The table lists the Fermi velocities of 9 crystals of two elements, calculated with rSCAN in GPAW. The calculations start from structures previously relaxed with r2SCAN. The mean atomic mass is not a calculated result but follows directly from the chemical formula.

```
crystal,mean atomic mass (u),mean Fermi velocity (×10⁵ m/s)
LiO (rock salt),11.47,2.556
AlCo (CsCl type),42.96,3.134
ZrSi (rock salt),59.65,4.639
LiIn (CsCl type),60.88,12.949
CaGe2 (I4/mmm),61.78,5.933
NbW (Fd-3m),138.37,7.343
HgSe (rock salt),139.78,5.912
BiSb (CsCl type),165.37,13.197
YPb3 (Cu3Au type),177.63,6.368
```

Where the mean atomic mass is higher, the Fermi velocity is usually higher too. HgSe departs from this trend. Its mean atomic mass is higher than that of LiIn (139.78 u against 60.88 u), yet its Fermi velocity is lower (5.912 ×10⁵ m/s against 12.949 ×10⁵ m/s). Although their mean atomic mass is almost equal, at 60.88 u for LiIn and 61.78 u for CaGe2, the two differ clearly in Fermi velocity: 12.949 ×10⁵ m/s against 5.933 ×10⁵ m/s.